Maximum zone-centre phonon frequency without LO shift, mean nearest-neighbour distance and minimum optical phonon frequency computed for crystals of two elements

For 10 crystals of two elements, the table reports the maximum zone-centre phonon frequency without LO shift, mean nearest-neighbour distance and minimum optical phonon frequency, computed at the PBE+D3 level in Quantum ESPRESSO.

```
crystal     structure  max. phonon at Γ, no LO shift (cm⁻¹)  mean nearest-neighbour distance (Å)  min. optical phonon at Γ (cm⁻¹)
Mg2Pb    antifluorite                                 200.7                                2.963                           171.38
Mg2Sn    antifluorite                                 214.3                                2.920                           191.46
CuCl         wurtzite                                 267.3                                2.298                            36.86
AlCu           P4/mmm                                 276.8                                2.577                           236.66
MgBr2       CdI2 type                                 297.5                                2.686                            92.07
AuCl         wurtzite                                 306.8                                2.325                           −75.55
LiAl3      Cu3Au type                                 366.6                                2.816                           217.12
Li2O            Pn-3m                                 781.6                                1.778                          −132.88
SiC          wurtzite                                 827.4                                1.886                           258.51
BeO          wurtzite                                 872.0                                1.647                           327.77
```

Values of the mean nearest-neighbour distance lie between 1.647 Å, for BeO, and 2.963 Å, for Mg2Pb. In general, a higher maximum zone-centre phonon frequency without LO shift is accompanied by a smaller mean nearest-neighbour distance, with some exceptions. One case that departs from this is LiAl3, whose maximum zone-centre phonon frequency without LO shift of 366.6 cm⁻¹ exceeds the 267.3 cm⁻¹ of CuCl, while its mean nearest-neighbour distance of 2.816 Å is larger than the 2.298 Å of CuCl. Negative entries in the phonon frequency table stand for imaginary frequencies. Where these occur, the structure is not stable in this form.